This table gives minimum direct gaps for 12 crystals that contain lead. The values are not measured. They were calculated with HSE06@PBE, using GPAW. All structures had first been relaxed with PBEsol. The properties were then calculated with another method. The mean atomic mass follows from the chemical formula alone, so it is not a calculated result.

| crystal | minimum direct gap (eV) | mean atomic mass (u) |
|---|---|---|
| NaLaPb2O6 (I-42m) | 0.812 | 67.23 |
| Cs2SnPbI6 (P4/mmm) | 1.022 | 135.31 |
| CdPbSe2 (Pmn2_1) | 1.491 | 119.39 |
| RbPbI2Br (P4/mmm) | 1.726 | 125.27 |
| ZnPb2Se3 (P3m1) | 1.777 | 119.45 |
| CdPbS2 (Pmmn) | 2.075 | 95.93 |
| Sn2Pb4Bi2O13 (Imm2) | 2.550 | 80.58 |
| Lu2Pb2O7 (C2/m) | 2.577 | 79.67 |
| LiRePb2O6 (Fm-3m) | 3.075 | 70.35 |
| In2PbO4 (Ama2) | 3.578 | 71.55 |
| Ca3PbO4 (C2/m) | 3.612 | 48.93 |
| CaPbF4 (R-3m) | 6.210 | 53.88 |

The largest minimum direct gap in the table belongs to CaPbF4 (6.210 eV), and the smallest to NaLaPb2O6 (0.812 eV). The mean atomic mass and the minimum direct gap tend to move in opposite directions: a higher mean atomic mass usually goes with a smaller minimum direct gap. CdPbS2 and NaLaPb2O6 do not follow this tendency. CdPbS2 has the higher mean atomic mass (95.93 u against 67.23 u), but its minimum direct gap is larger (2.075 eV against 0.812 eV).